## Effective electron mass, volume per atom and minimum direct gap for crystals that contain tin

Calculated values of effective electron mass, volume per atom and minimum direct gap for 11 crystals that contain tin follow. Method: WC. Program: GPAW 26.7.0.

\begin{tabular}{lrrrr}
\hline
crystal & structure & electron mass (mₑ) & volume per atom (Å³) & minimum direct gap (eV) \\
\hline
SnSiO4 & Cmmm & 0.272 & 10.0 & 2.138 \\
SnSiO4 & P-4m2 & 0.232 & 10.5 & 1.821 \\
Si5SnC6 & P31m & 0.388 & 11.2 & 2.325 \\
CaSnO3 & cubic perovskite & 0.224 & 12.9 & 2.794 \\
SnSiO4 & I-4 & 0.613 & 17.9 & 3.591 \\
SiSn6O8 & F-43m & 0.448 & 18.1 & 1.601 \\
Ba3SnO4 & Amm2 & 1.116 & 19.9 & 2.253 \\
ZnSnP2 & I-42d & 0.066 & 22.3 & 0.778 \\
SiSn & zinc blende & 0.130 & 26.9 & 0.613 \\
K2SnCl6 & Fm-3m & 0.462 & 27.8 & 2.399 \\
KSnAs & P6\_3mc & 0.099 & 30.9 & 0.463 \\
\hline
\end{tabular}

The largest minimum direct gap belongs to SnSiO4 (I-4) (3.591 eV), the smallest minimum direct gap to KSnAs (0.463 eV). Where the effective electron mass is larger, the minimum direct gap is mostly larger as well. SiSn6O8 is an exception: its effective electron mass is larger than that of CaSnO3 (0.448 mₑ against 0.224 mₑ), yet its minimum direct gap is smaller (1.601 eV against 2.794 eV). The 6 crystals that contain oxygen have a mean minimum direct gap of 2.366 eV, the others one of 1.316 eV.